Defect formation energy, outward shift of the neighbours and density of states near the Fermi level in a set of nitrogen vacancies

For 7 nitrogen vacancies, the defect formation energy, outward shift of the neighbours and density of states near the Fermi level were calculated with PBEsol, using Quantum ESPRESSO, and the results are collected in the following table.

```
crystal    crystal structure                                                                defect  defect formation energy (eV)  mean outward shift of neighbours (Å)  DOS within 0.4 eV of the Fermi level (states/eV per atom)
CrMoN2                  P3m1                             N vacancy (site 1 of 4), cell of 31 atoms                          1.52                                  0.02                                                       0.55
InN                   I4/mmm  N vacancy, −2.4% biaxial strain in the (001) plane, cell of 31 atoms                          1.81                                  0.01                                                       0.13
NbMo3CN3                P3m1                             N vacancy (site 1 of 3), cell of 31 atoms                          2.39                                  0.02                                                       0.43
Ti2CN                   R-3m                                           N vacancy, cell of 27 atoms                          2.70                                  0.08                                                       0.29
ZrTi2N3               I4/mmm                   N vacancy (next to 2 Ti and 4 Zr), cell of 29 atoms                          3.16                                  0.04                                                       0.41
Nb4CN3                  Fmm2                             N vacancy (site 2 of 2), cell of 23 atoms                          4.33                                  0.03                                                       0.34
Zr2Hf2CN3              P-6m2                            N vacancy (next to 6 Hf), cell of 31 atoms                          4.35                                  0.04                                                       0.29
```

Of the crystals listed, the N vacancy in Zr2Hf2CN3 has the highest defect formation energy, 4.35 eV, and the N vacancy in CrMoN2 the lowest, 1.52 eV. As the defect formation energy increases, the outward shift of the neighbours mostly increases too. An exception is the N vacancy in Nb4CN3. Its defect formation energy of 4.33 eV exceeds the 2.70 eV of the N vacancy in Ti2CN, but its outward shift of the neighbours, 0.03 Å, is smaller than that of the N vacancy in Ti2CN, 0.08 Å. The 4 crystals that contain carbon have a mean defect formation energy of 3.44 eV, while the others have one of 2.16 eV. Here the defects are neutral, and the energies are for atoms exchanged with the pure elements.